Table: longitudinal speed of sound, volume per atom and Young's modulus, crystals of three elements

Below are 12 crystals of three elements with their longitudinal speed of sound, volume per atom and Young's modulus. All values were calculated in UPET at the PET-OMAD-S level.

| crystal | longitudinal speed of sound (km/s) | volume per atom (Å³) | Young's modulus (GPa) |
|---|---|---|---|
| TaNbSe3 (Pm) | 4.064 | 19.515 | 111 |
| GeSiC2 (P-4m2) | 9.312 | 11.092 | 372 |
| ZnAl2Te4 (P-42m) | 3.550 | 29.731 | 52 |
| NbAlIr2 (P4/mmm) | 5.232 | 14.484 | 301 |
| PdPtTe4 (P2_1/c) | 3.503 | 23.837 | 56 |
| NbWO4 (Cmmm) | 7.069 | 11.326 | 300 |
| TaGaC2 (P3m1) | 5.162 | 13.381 | 137 |
| ScNbO4 (P2/c) | 7.130 | 11.512 | 162 |
| WSiC2 (Pm) | 6.358 | 11.573 | 230 |
| ZrSi7C8 (Pm) | 9.899 | 11.050 | 294 |
| Ni3Pb2O2 (R-3m) | 3.475 | 15.536 | 91 |
| InBAs2 (R3m) | 4.463 | 20.345 | 84 |

Range of longitudinal speed of sound: from 3.475 km/s for Ni3Pb2O2 up to 9.899 km/s for ZrSi7C8. On the whole, crystals with a higher longitudinal speed of sound have a smaller volume per atom, though not without exception. Compare ZnAl2Te4 with Ni3Pb2O2: ZnAl2Te4 has the higher longitudinal speed of sound (3.550 km/s against 3.475 km/s) but the larger volume per atom (29.731 Å³ against 15.536 Å³). The 3 crystals that contain silicon have a mean longitudinal speed of sound of 8.523 km/s, the others one of 4.850 km/s. Similar longitudinal speed of sound, different volume per atom: PdPtTe4 has 3.503 km/s and 23.837 Å³, Ni3Pb2O2 has 3.475 km/s and 15.536 Å³.